### Survey of volume per atom and lattice parameter c across crystals of space group I4_1/a

This table gives the volume per atom and lattice parameter c of 13 crystals of space group I4_1/a. The values are results of calculations with LDA in ABINIT. One column differs in kind. The mean atomic mass follows from the formula and is not a calculated result.

| crystal | volume per atom (Å³) | c (Å) | mean atomic mass (u) |
|---|---|---|---|
| BiAsO4 | 12.24 | 11.499 | 58.0 |
| SrWO4 | 13.70 | 11.559 | 55.9 |
| BaWO4 | 15.78 | 12.294 | 64.2 |
| BaMoO4 | 15.75 | 12.386 | 49.5 |
| SrMoO4 | 13.68 | 11.626 | 41.3 |
| BiPO4 | 11.34 | 11.511 | 50.7 |
| MoPbO4 | 14.08 | 11.706 | 61.2 |
| ZrGeO4 | 10.12 | 10.419 | 38.0 |
| CaMoO4 | 12.13 | 11.049 | 33.3 |
| ZrSiO4 | 9.51 | 10.347 | 30.6 |
| WPbO4 | 14.15 | 11.655 | 75.8 |
| BiVO4 | 12.23 | 11.436 | 54.0 |
| ZrHfO4 | 10.58 | 10.168 | 55.6 |

At the top of the range lies BaWO4, with a volume per atom of 15.78 Å³. At the bottom lies ZrSiO4, with 9.51 Å³. A trend is visible. Crystals with a larger lattice parameter c mostly show a larger volume per atom. Not every pair follows this. BiPO4 has a lattice parameter c of 11.511 Å, and BiVO4 one of 11.436 Å. The volume per atom of BiPO4 is smaller, however, at 11.34 Å³ compared with 12.23 Å³. We may divide the table into two groups. The 3 crystals that contain zirconium have a mean volume per atom of 10.07 Å³. The others have one of 13.51 Å³.